**Table of band gap, ionisation energy and electron affinity for films with (11-20) faces**

Below are the band gap, ionisation energy and electron affinity of 10 films with (11-20) faces, all calculated with PBEsol using GPAW 26.7.0.

```
crystal,crystal structure,film,band gap (eV),ionisation energy (eV),electron affinity (eV)
LiCrPBr(11-20),P3m1,7.0 Å,0.18,4.62,4.44
InCuO2(11-20),R-3m,8.3 Å,0.29,4.61,4.32
AlGa2SbAs2(11-20),P3m1,8.2 Å,0.79,4.93,4.14
AlInP2(11-20),P3m1,10.0 Å,1.41,5.47,4.06
Hg2PBr(11-20),R3m,6.4 Å,1.68,5.67,3.99
Zn2HgTe2Se(11-20),P3m1,8.6 Å,1.28,5.23,3.95
Zn2Cd2TeS3(11-20),–,"8 Å, Te at the surface",2.18,5.83,3.65
BaZrS3(11-20),P3m1,6.7 Å,1.82,5.41,3.59
SiGe3(11-20),R3m,"9.9 Å, H-capped",0.89,4.41,3.52
Si2Ge(11-20),P-3m1,"3.9 Å, H-capped",1.99,5.01,3.01
```

Where the ionisation energy is higher, the band gap is mostly larger too. An exception to this is AlInP2(11-20). Its ionisation energy (5.47 eV) is higher than that of Si2Ge(11-20) (5.01 eV), yet its band gap (1.41 eV) is smaller than the 1.99 eV of Si2Ge(11-20). Of the crystals in the table, Zn2Cd2TeS3(11-20) has the largest band gap, at 2.18 eV, and LiCrPBr(11-20) has the smallest band gap, at 0.18 eV.